### Band gap and mean nearest-neighbour distance for a set of crystals of space group P2

This entry collects 13 crystals of space group P2. For each one, the band gap and mean nearest-neighbour distance were calculated with r2SCAN, and the runs were done in the unnamed plane-wave code.

| crystal | band gap (eV) | mean nearest-neighbour distance (Å) |
|---|---|---|
| In3Cu5O4 | 0.0 | 1.954 |
| ZrTaNbSi6 | 0.0 | 2.592 |
| Hf3SnSe8 | 0.0 | 2.626 |
| MgTiTa2O8 | 3.2 | 1.924 |
| TaVSi4 | 0.0 | 2.503 |
| Si4GeSn3 | 0.0 | 2.488 |
| In3Ag5O4 | 0.0 | 2.113 |
| YScTa2O8 | 4.7 | 1.963 |
| MgTa2SiO8 | 3.9 | 1.857 |
| Hf3SnO8 | 4.4 | 2.035 |
| Y2Sc2AlIn3N8 | 1.7 | 2.226 |
| Si3SnO8 | 4.7 | 1.777 |
| Hf3SnS8 | 0.5 | 2.515 |

At 2.626 Å, Hf3SnSe8 tops the table in mean nearest-neighbour distance, while Si3SnO8 sits at the bottom with 1.777 Å. By and large, the mean nearest-neighbour distance and the band gap move in opposite directions here: where the mean nearest-neighbour distance is larger, the band gap is usually smaller. A case that breaks the pattern is Y2Sc2AlIn3N8. Its mean nearest-neighbour distance of 2.226 Å is larger than the 1.954 Å of In3Cu5O4, and yet its band gap, at 1.7 eV, is larger than the 0.0 eV of In3Cu5O4.